Calculated here with CHGNet 0.3.0 in the chgnet package: mean nearest-neighbour distance and density of 12 crystals of two elements, one row per crystal.

\begin{tabular}{lrrr}
\hline
crystal & structure & mean nearest-neighbour distance (Å) & density (g/cm³) \\
\hline
ScZn & CsCl type & 2.897 & 4.9 \\
WPb2 & P6\_422 & 3.017 & 14.0 \\
TiSi & Pnma & 2.471 & 4.3 \\
CoMo & CsCl type & 2.591 & 9.6 \\
SnS & zinc blende & 2.794 & 3.7 \\
SiO2 & P2\_13 & 1.619 & 2.1 \\
Co3Ir2 & Immm & 2.473 & 15.1 \\
VH2 & fluorite & 1.816 & 4.8 \\
NiSb2 & Pnnm & 2.568 & 7.7 \\
GeTe & R3m & 2.987 & 6.1 \\
K2S & antifluorite & 3.234 & 1.8 \\
GaNi3 & Cu3Au type & 2.527 & 8.9 \\
\hline
\end{tabular}

Range of density: from 1.8 g/cm³ for K2S up to 15.1 g/cm³ for Co3Ir2. Plotted against each other, mean nearest-neighbour distance and density scatter without a clear trend in this set. WPb2 and GeTe have nearly the same mean nearest-neighbour distance (3.017 Å and 2.987 Å), but their density differs clearly: 14.0 g/cm³ against 6.1 g/cm³.